**Computed outward shift of the neighbours and gap between filled and empty levels of point defects in crystals that contain oxygen**

Given below: outward shift of the neighbours and gap between filled and empty levels of 6 point defects in crystals that contain oxygen. All values were calculated with PBEsol, using the unnamed code.

| crystal | crystal structure | defect | mean outward shift of neighbours (Å) | gap between filled and empty levels (eV) |
|---|---|---|---|---|
| Si3GeO8 | C2 | O vacancy (site 3 of 4), cell of 47 atoms | -0.3 | 4.4 |
| Y2SiGeO7 | Cm | Si-on-Ge antisite, cell of 55 atoms | -0.1 | 4.5 |
| MgZnO2 | P-4m2 | O vacancy, cell of 31 atoms | -0.1 | 2.1 |
| ZrTiPb2O6 | Cm | O vacancy (next to 1 Ti and 1 Zr), cell of 29 atoms | 0.0 | 0.8 |
| Li2VAlO4 | Pmmn | Li-on-V antisite, cell of 32 atoms | 0.1 | 0.0 |
| Y2ScAlO6 | R3 | Y vacancy (site 2 of 2), cell of 39 atoms | 0.3 | 0.0 |

Crystals with a larger outward shift of the neighbours mostly have a smaller gap between filled and empty levels. The Si-on-Ge antisite in Y2SiGeO7 and the O vacancy in Si3GeO8 go against this. The Si-on-Ge antisite in Y2SiGeO7 has the larger outward shift of the neighbours (-0.1 Å against -0.3 Å), yet its gap between filled and empty levels is larger: 4.5 eV against 4.4 eV.